# Values of band gaps calculated for crystals of four elements

For 9 crystals of four elements, the band gaps given below were calculated with TPSS in VASP 6.6.1. Structural relaxation preceded these calculations and used r2SCAN. The mean atomic mass is independent of the calculations, being determined by the formula.

```json
[
  {"crystal": "InCuAg4Sn2 (Pm)", "mean atomic mass (u)": 106, "band gap (eV)": 0.00},
  {"crystal": "Ni2Pt2SiGe3 (Pm)", "mean atomic mass (u)": 94, "band gap (eV)": 0.00},
  {"crystal": "Hf2Sn2S5O3 (Cm)", "mean atomic mass (u)": 67, "band gap (eV)": 0.58},
  {"crystal": "ZrCo6Si2Ge4 (P-6m2)", "mean atomic mass (u)": 61, "band gap (eV)": 0.00},
  {"crystal": "Hf2GeSnO8 (Pmmm)", "mean atomic mass (u)": 56, "band gap (eV)": 2.13},
  {"crystal": "Mg3Zn3Se4S2 (Pmn2_1)", "mean atomic mass (u)": 54, "band gap (eV)": 2.27},
  {"crystal": "Sc2AlIn3N6 (P2/m)", "mean atomic mass (u)": 45, "band gap (eV)": 0.98},
  {"crystal": "SrTi2SnO6 (P4/mmm)", "mean atomic mass (u)": 40, "band gap (eV)": 1.55},
  {"crystal": "Mg2ZnNiF8 (P-1)", "mean atomic mass (u)": 27, "band gap (eV)": 2.39}
]
```

The band gap broadly decreases as the mean atomic mass increases across the table. Hf2GeSnO8 is an exception: its mean atomic mass is higher than that of Sc2AlIn3N6 (56 u against 45 u), yet its band gap is larger (2.13 eV against 0.98 eV). Another counterexample concerns Mg3Zn3Se4S2 and SrTi2SnO6. Although Mg3Zn3Se4S2 has the higher mean atomic mass of the two (54 u versus 40 u), its band gap is larger (2.27 eV versus 1.55 eV).